This entry records the effective electron mass and minimum direct gap of 7 crystals that contain magnesium. The values came from PBEsol calculations run in Quantum ESPRESSO. The calculations started from structures already relaxed with PBE. The column for mean atomic mass came from the chemical formula alone, not from any calculation.

| crystal | structure | electron mass (mₑ) | minimum direct gap (eV) | mean atomic mass (u) |
|---|---|---|---|---|
| CaMgZnN2 | P2/c | 0.17 | 1.2 | 31.56 |
| Mg4HfN4 | P-43m | 0.34 | 2.6 | 36.86 |
| MgCdS2 | R-3m | 0.28 | 1.4 | 50.21 |
| MgZn2TeS2 | Imm2 | 0.15 | 1.1 | 57.80 |
| MgCd3Se2S2 | P3m1 | 0.11 | 0.9 | 72.95 |
| MgZn5Cd2Se8 | P3m1 | 0.08 | 0.7 | 75.49 |
| MgZnCdTe3 | P3m1 | 0.09 | 0.8 | 97.48 |

The largest effective electron mass in the table was found for Mg4HfN4, at 0.34 mₑ. The smallest effective electron mass was that of MgZn5Cd2Se8, at 0.08 mₑ. Every crystal held the same rank in effective electron mass as in minimum direct gap.

Whether every one of these crystals can actually be made was not settled by the calculations, and some are known only on paper.